The table below lists the Fermi velocity and density of 6 crystals of three elements, calculated with r2SCAN in VASP.

```
crystal,structure,mean Fermi velocity (×10⁵ m/s),density (g/cm³)
V2SiC,R-3m,2.853,5.159
RuWGe2,Heusler,3.645,12.371
GeSnPb2,P3m1,4.134,7.189
InCuPt2,P4/mmm,6.655,15.258
GeSnPb2,R3m,7.054,7.188
CuSbTe2,R-3m,8.147,7.136
```

Values of the density extend from 15.258 g/cm³ in the case of InCuPt2 to 5.159 g/cm³ in the case of V2SiC. Knowing the density of a crystal in this table gives little indication of its Fermi velocity. In terms of density, GeSnPb2 (P3m1) (7.189 g/cm³) and GeSnPb2 (R3m) (7.188 g/cm³) are almost indistinguishable. Their Fermi velocity, however, is 4.134 ×10⁵ m/s and 7.054 ×10⁵ m/s respectively.